The table lists the effective electron mass, effective hole mass, mean nearest-neighbour distance and minimum direct gap of 7 crystals of space group Amm2, calculated with LDA in SIESTA 5.4.2.

| crystal | electron mass (mₑ) | hole mass (mₑ) | mean nearest-neighbour distance (Å) | minimum direct gap (eV) |
|---|---|---|---|---|
| Mg2Cd2TeSeS2 | 0.15 | 0.4 | 2.52 | 1.12 |
| MgCd3Se2S2 | 0.12 | 0.3 | 2.50 | 1.19 |
| Al4AsP3 | 0.30 | 0.3 | 2.37 | 1.30 |
| SrCaTi2O6 | 0.55 | 1.2 | 2.01 | 2.32 |
| MgZr4ZnO10 | 1.51 | 3.2 | 2.01 | 4.34 |
| Zr3GeO8 | 0.74 | 1.5 | 1.97 | 2.46 |
| GePN3 | 0.43 | 0.8 | 1.69 | 0.83 |

The largest and smallest values of mean nearest-neighbour distance are found for Mg2Cd2TeSeS2 (2.52 Å) and GePN3 (1.69 Å) respectively. Crystals with a larger mean nearest-neighbour distance tend to have a smaller effective electron mass, though not without exception. Compare MgZr4ZnO10 and GePN3: the mean nearest-neighbour distance is 2.01 Å for MgZr4ZnO10 and 1.69 Å for GePN3, so MgZr4ZnO10 has the larger mean nearest-neighbour distance. Its effective electron mass is nevertheless larger, at 1.51 mₑ against 0.43 mₑ.